For 11 crystals of space group P3m1 that contain antimony, we calculated the lattice parameter a and shear modulus with PBEsol in the unnamed plane-wave code, and the results are gathered in the table below.

| crystal | a (Å) | shear modulus (GPa) |
|---|---|---|
| InAu2SnSb | 4.4601 | 6.6 |
| K2GeSnSb2 | 4.2566 | 15.0 |
| MgGeSbN | 3.7889 | 20.7 |
| In6Sb3As2P | 4.4333 | 23.5 |
| AlGa3In2Sb6 | 4.4248 | 24.9 |
| Ga3InSb2As2 | 4.2279 | 30.6 |
| Al2InSbP2 | 4.1244 | 33.7 |
| Al6SbAs4P | 4.0326 | 36.7 |
| Al6SbP5 | 3.9346 | 40.2 |
| Ga2BSbAs2 | 3.8905 | 52.2 |
| AlB2Sb2As | 3.7850 | 62.0 |

For the lattice parameter a, the two extremes are InAu2SnSb, at 4.4601 Å, and AlB2Sb2As, at 3.7850 Å. There is a general tendency for the shear modulus to be lower in crystals whose lattice parameter a is larger. Not every pair follows this. Although Al2InSbP2 has a larger lattice parameter a than MgGeSbN (4.1244 Å against 3.7889 Å), its shear modulus is higher (33.7 GPa against 20.7 GPa).